Films that contain boron: calculated ionisation energy and minimum direct gap

The table below lists the calculated ionisation energy and minimum direct gap of 10 films that contain boron. All values were obtained with HSE06 in VASP 6.6.1. All structures had previously been relaxed with PBEsol, a different method from the one used for the properties.

| crystal | crystal structure | film | ionisation energy (eV) | minimum direct gap (eV) |
|---|---|---|---|---|
| NaBH4(001) | P4_2/nmc | 8.7 Å | 7.7 | 6.9 |
| Al5B2N7(110) | – | 11 Å, B at the surface | 7.3 | 2.7 |
| BP(110) | zinc blende | 6.4 Å | 6.3 | 2.3 |
| AlBN2(11-20) | P3m1 | 5.7 Å | 5.9 | 3.5 |
| B2SbAs(11-20) | R3m | 3.5 Å | 5.7 | 2.2 |
| GaBP2(11-20) | P3m1 | 7.0 Å | 5.6 | 1.9 |
| B2PN(11-20) | R3m | 7.2 Å | 5.5 | 1.8 |
| AlGa2BAs4(11-20) | P3m1 | 9.6 Å | 5.4 | 1.7 |
| Al4BSb5(100) | Imm2 | 8.4 Å | 5.3 | 1.1 |
| AlInBAs3(100) | Imm2 | 3.8 Å | 4.8 | 1.3 |

In general, the ionisation energy is higher where the minimum direct gap is larger, although the trend is not strict. The trend does not hold for AlBN2(11-20) and Al5B2N7(110). Although the minimum direct gap of AlBN2(11-20), 3.5 eV, is larger than that of Al5B2N7(110), 2.7 eV, its ionisation energy is lower, at 5.9 eV against 7.3 eV. The mean ionisation energy is 5.3 eV among the 3 crystals that contain arsenic and 6.2 eV among the rest.